Bismuth-doped crystals and their change in volume per atom, distance to the site's neighbours and substitution energy

We ran PBE calculations in VASP on 9 bismuth-doped crystals, and what you see in the table are the resulting change in volume per atom, distance to the site's neighbours and substitution energy.

| crystal | crystal structure | defect | change in volume (%) | mean distance to neighbours (Å) | substitution energy (eV) |
|---|---|---|---|---|---|
| HfTiCN | P4/mmm | Bi-doped, cell of 32 atoms | 3.853 | 2.3961 | 7.8 |
| VO2 | P4_2/mnm | Bi-doped, cell of 24 atoms | 7.122 | 2.2574 | 4.6 |
| SiGeO4 | P2_12_12 | Bi-doped, cell of 24 atoms | 7.762 | 2.1627 | 4.5 |
| SiGeSn2O8 | Cmm2 | Bi-doped, cell of 24 atoms | 3.409 | 2.1913 | 2.9 |
| NiSi2 | fluorite | Bi-doped, cell of 24 atoms | 6.040 | 2.5470 | 2.7 |
| KMgAs | P4/nmm | Bi-doped, cell of 24 atoms | 4.481 | 2.9731 | 2.6 |
| Ni3Pd3Si2Ge | P-6 | Bi-doped, cell of 27 atoms | 4.367 | 2.6976 | 2.5 |
| HfSn3S8 | R-3m | Bi-doped, cell of 24 atoms | 2.200 | 2.7471 | 0.9 |
| In3SbP2 | P3m1 | Bi-doped, cell of 24 atoms | 0.846 | 2.8656 | 0.4 |

Among these crystals, Bi-doped HfTiCN has the highest substitution energy, 7.8 eV, while Bi-doped In3SbP2 has the lowest, 0.4 eV. If you sort by distance to the site's neighbours, the substitution energy mostly goes down, so a larger distance to the site's neighbours tends to come with a lower substitution energy.

If you compare Bi-doped HfTiCN with Bi-doped SiGeO4, it goes against the trend. Bi-doped HfTiCN has the larger distance to the site's neighbours (2.3961 Å against 2.1627 Å), and still its substitution energy (7.8 eV) is higher than that of Bi-doped SiGeO4 (4.5 eV). Likewise for Bi-doped KMgAs and Bi-doped HfSn3S8: Bi-doped KMgAs comes with the larger distance to the site's neighbours (2.9731 Å versus 2.7471 Å), and still the substitution energy of Bi-doped KMgAs is higher than that of Bi-doped HfSn3S8, 2.6 eV as opposed to 0.9 eV.

So the defects are taken as neutral, and each energy refers to atoms being exchanged with the pure elements.